Table of maximum atomic spin moment and maximum gap near the Fermi level for antimony-doped crystals

This entry covers 6 antimony-doped crystals. Their maximum atomic spin moment and maximum gap near the Fermi level come from HSE06 calculations run in VASP. Each crystal structure had first been relaxed with r2SCAN, and these calculations build on that.

```
crystal	crystal structure	defect	max. spin moment of an atom (μB)	max. gap near the Fermi level (eV)
K2SnAs2	Ibam	Sb-doped, cell of 30 atoms	0.09	0.760
Sr4SnO6	R-3c	Sb-doped, cell of 44 atoms	0.28	3.231
MoBiF6	R-3	Sb-doped, cell of 32 atoms	2.62	3.440
BiFeO3	R3c	Sb-doped, cell of 40 atoms	4.14	1.298
Ca2SiO4	I4/mmm	Sb-doped, cell of 35 atoms	0.40	3.410
InTe	–	Sb-doped, sheet, cell of 36 atoms	0.26	1.180
```

The maximum gap near the Fermi level mostly rises along with the maximum atomic spin moment. It does not hold for Sb-doped BiFeO3 and Sb-doped Ca2SiO4. Here the crystal with the larger maximum atomic spin moment, Sb-doped BiFeO3 (4.14 μB against 0.40 μB), is also the one whose maximum gap near the Fermi level is smaller (1.298 eV against 3.410 eV). Of all the crystals listed, Sb-doped MoBiF6 comes out with the largest maximum gap near the Fermi level (3.440 eV), while Sb-doped K2SnAs2 has the smallest (0.760 eV).